# The net spin moment per atom, surface energy and work function of films with (0001) faces as calculated

Using Quantum ESPRESSO 7.5 with PBE, the net spin moment per atom, surface energy and work function were calculated for 7 films with (0001) faces, and the table below presents them side by side.

| crystal | crystal structure | film | net moment per atom (μB) | surface energy (J/m²) | work function (eV) |
|---|---|---|---|---|---|
| Ni(0001) | hcp | 16.3 Å | 0.672 | 1.9 | 5.087 |
| Fe2Ni9Pt(0001) | P-3m1 | 12.4 Å | 1.013 | 2.1 | 5.046 |
| Co(0001) | hcp | 8.0 Å | 1.716 | 2.1 | 4.955 |
| Mn3Sn(0001) | P6_3/mmc | 6.5 Å | 1.688 | 1.6 | 4.387 |
| Fe3Co2(0001) | R-3m | 8.2 Å | 2.314 | 2.6 | 4.364 |
| Fe4Co(0001) | R-3m | 8.2 Å | 2.489 | 2.8 | 3.836 |
| V2O3(0001) | R-3c | 9.6 Å | 0.613 | 1.4 | 3.285 |

Of all the crystals in the table, Fe4Co(0001) has the largest net spin moment per atom, at 2.489 μB, whereas V2O3(0001) has the smallest net spin moment per atom, at 0.613 μB. A general trend links the two properties, in that a larger net spin moment per atom usually comes with a higher surface energy. Mn3Sn(0001) and Ni(0001) run against this tendency. Mn3Sn(0001) has the larger net spin moment per atom (1.688 μB against 0.672 μB), while its surface energy of 1.6 J/m² is lower than the 1.9 J/m² of Ni(0001). The 3 crystals that contain cobalt have a mean net spin moment per atom of 2.173 μB, compared with 0.996 μB for the remaining ones.